Crystals of space group R3m: Debye temperature, Poisson's ratio, elastic constant C13 and formation energy

I ran MACE-MPA-0 calculations in MACE on 14 crystals of space group R3m, and the table below collects their Debye temperature, Poisson's ratio, elastic constant C13 and formation energy.

| crystal | elastic Debye temperature (K) | Poisson's ratio | C13 (GPa) | formation energy (eV/atom) |
|---|---|---|---|---|
| AgInTe2 | 116 | 0.402 | 23.3 | -0.267 |
| BaZrPI | 198 | 0.271 | 25.4 | -1.054 |
| ScCdSbS | 147 | 0.391 | 27.8 | -0.578 |
| Mg5SeS4 | 331 | 0.347 | 36.2 | -1.379 |
| AlGa4As5 | 307 | 0.289 | 36.8 | -0.379 |
| KNbO3 | 362 | 0.361 | 44.9 | -2.603 |
| Ga5AsP3N | 340 | 0.311 | 47.7 | -0.294 |
| YSc3AlN5 | 778 | 0.221 | 84.8 | -1.680 |
| HfWSnC | 294 | 0.317 | 90.5 | -0.339 |
| NbSiC2 | 540 | 0.312 | 112.5 | 0.055 |
| NbWSiC | 346 | 0.343 | 133.6 | -0.203 |
| TaVSiC | 333 | 0.377 | 135.1 | -0.428 |
| HfTiWC2 | 414 | 0.317 | 145.8 | -0.583 |
| TiMoCN | 588 | 0.322 | 160.7 | -0.780 |

I find the highest elastic constant C13 for TiMoCN (160.7 GPa) and the lowest for AgInTe2 (23.3 GPa). Crystals with a higher elastic constant C13 mostly have a higher Debye temperature as well, though not in every case. Compare TaVSiC with YSc3AlN5: TaVSiC has the higher elastic constant C13 (135.1 GPa versus 84.8 GPa), but a Debye temperature (333 K) that is lower than that of YSc3AlN5 (778 K). The crystals that contain carbon, 6 in number, average 129.7 GPa in elastic constant C13, while the rest average 40.9 GPa.